Crystals that contain yttrium: shear modulus, volume per atom and elastic constant C12

This table holds 16 crystals that contain yttrium. For each one it gives the shear modulus, volume per atom and elastic constant C12, as calculated with SevenNet-0 in SevenNet.

| crystal | structure | shear modulus (GPa) | volume per atom (Å³) | C12 (GPa) |
|---|---|---|---|---|
| LaY4P5 | R-3m | 41 | 23.76 | 50.09 |
| YFeNi3Pt | P-6m2 | 51 | 14.89 | 111.10 |
| YAlO3 | R32 | 74 | 11.70 | 134.37 |
| LaYTi2Se6 | Fm-3m | 20 | 24.03 | 18.56 |
| YTaGe2O8 | I-4 | 70 | 10.94 | 161.24 |
| YV2InO8 | I-4 | 37 | 11.88 | 121.05 |
| YCo4Ni | P-6m2 | 51 | 13.83 | 116.84 |
| LuYAl2O6 | P-3m1 | 81 | 11.73 | 123.20 |
| YScN2 | P3m1 | 49 | 15.63 | 134.56 |
| LuYSc2O6 | P-6m2 | 67 | 13.56 | 134.56 |
| LaY4As5 | R-3m | 33 | 25.79 | 45.71 |
| YScGa2O6 | P-3m1 | 70 | 12.07 | 125.52 |
| Y2Si2O7 | Fd-3m | 105 | 10.37 | 133.40 |
| LaYAl2O6 | P4/mmm | 108 | 10.68 | 130.31 |
| Y4AlN5 | I4/mmm | 95 | 13.78 | 93.81 |
| SrY2B2O7 | R32 | 13 | 18.74 | 51.75 |

YTaGe2O8 has the highest elastic constant C12 in the table, 161.24 GPa. LaYTi2Se6 has the lowest, 18.56 GPa. Crystals with a larger volume per atom mostly have a lower elastic constant C12. There are exceptions.

YV2InO8 and YScN2 are a counterexample. With 15.63 Å³ against 11.88 Å³, YScN2 has the larger volume per atom. But its elastic constant C12 is higher: 134.56 GPa, against 121.05 GPa for YV2InO8. A further case does not fit either. For LuYSc2O6 the volume per atom is 13.56 Å³, and for LaYAl2O6 it is 10.68 Å³. The volume per atom of LuYSc2O6 is therefore larger. Its elastic constant C12, however, is higher: 134.56 GPa for LuYSc2O6 and 130.31 GPa for LaYAl2O6. The mean elastic constant C12 is 61.17 GPa for the 4 crystals that contain lanthanum, and 120.12 GPa for the rest.